The table below collects the maximum atomic spin moment and maximum gap near the Fermi level for 9 point defects in crystals that contain oxygen. Every value comes from an r2SCAN0 calculation carried out in VASP. The calculations start from crystal structures that had previously been relaxed with r2SCAN.

| crystal | crystal structure | defect | max. spin moment of an atom (μB) | max. gap near the Fermi level (eV) |
|---|---|---|---|---|
| MnNiHO3 | Cmc2_1 | Mn vacancy, cell of 23 atoms | 3.093 | 2.6 |
| MgZnO2 | R3m | Zn vacancy, cell of 27 atoms | 0.382 | 2.9 |
| LuScTa2O8 | P2 | Ta vacancy (site 1 of 2), cell of 23 atoms | 0.239 | 3.2 |
| Cr2CoO4 | spinel | O vacancy, cell of 27 atoms | 2.930 | 3.3 |
| HfO2 | P2_1/c | 25% Cd | 0.588 | 3.3 |
| Li4Nb3Mn3Te2O16 | Cm | Li vacancy (site 1 of 4), cell of 27 atoms | 4.578 | 3.3 |
| LaY2Sc3O9 | Cm | Ca-doped, cell of 30 atoms | 0.674 | 3.3 |
| KReO4 | I4_1/a | Sr-doped, cell of 24 atoms | 0.430 | 4.2 |
| BeO | wurtzite | 2.78% P | 0.358 | 5.9 |

In this table, the maximum atomic spin moment and the maximum gap near the Fermi level show no clear relation to each other. Among the crystals listed, the largest maximum atomic spin moment belongs to the Li vacancy in Li4Nb3Mn3Te2O16 (4.578 μB) and the smallest maximum atomic spin moment to the Ta vacancy in LuScTa2O8 (0.239 μB).